Results for crystals with the rutile structure: lattice parameter c, density and mean nearest-neighbour distance

The table lists the lattice parameter c, density and mean nearest-neighbour distance of 12 crystals with the rutile structure, which I calculated with SevenNet-l3i5 in SevenNet.

```
crystal   c (Å)  density (g/cm³)  mean nearest-neighbour distance (Å)
SnF2     3.8014              4.4                                2.384
GeO2     2.9082              6.0                                1.900
OsSe2    3.7846              9.3                                2.434
CaCl2    4.1741              2.1                                2.759
CaBr2    4.4088              3.2                                2.916
RuPb2    3.3809             10.8                                2.648
MnF2     3.3482              3.7                                2.147
SiO2     2.6927              4.1                                1.775
VS2      3.2660              3.7                                2.312
MgH2     3.0024              1.4                                1.944
RuSn2    3.3415              7.8                                2.589
NbO2     2.9229              5.7                                2.028
```

Of all entries, CaBr2 shows the largest mean nearest-neighbour distance, at 2.916 Å, while the smallest mean nearest-neighbour distance belongs to SiO2, at 1.775 Å. Most crystals with a larger lattice parameter c also have a larger mean nearest-neighbour distance. An exception to this tendency: SnF2 has a lattice parameter c of 3.8014 Å, above the 3.3809 Å of RuPb2, but its mean nearest-neighbour distance (2.384 Å) is smaller than that of RuPb2 (2.648 Å).